For 6 films with (100) faces I computed mean nearest-neighbour distance and surface energy at the PET-OMAD-S level in UPET 0.3.1. The table gives the values.

| crystal | crystal structure | film | mean nearest-neighbour distance (Å) | surface energy (J/m²) |
|---|---|---|---|---|
| NiPtSi2(100) | Pmn2_1 | 5.2 Å | 2.298 | 1.8 |
| GaAlAs2(100) | P-4m2 | 18.3 Å | 2.445 | 0.7 |
| AuPd(100) | P4/nmm | 8.6 Å | 2.718 | 1.6 |
| GaSb(100) | I-4m2 | 10.9 Å | 2.818 | 0.4 |
| Ca2Au2Pb(100) | P4/mbm | 7.9 Å | 2.943 | 0.8 |
| Hf4InAg(100) | C2/m | 17.5 Å | 2.986 | 2.4 |

I see no clear relation between the surface energy and the mean nearest-neighbour distance in this table. The highest surface energy in the table belongs to Hf4InAg(100) (2.4 J/m²), the lowest to GaSb(100) (0.4 J/m²).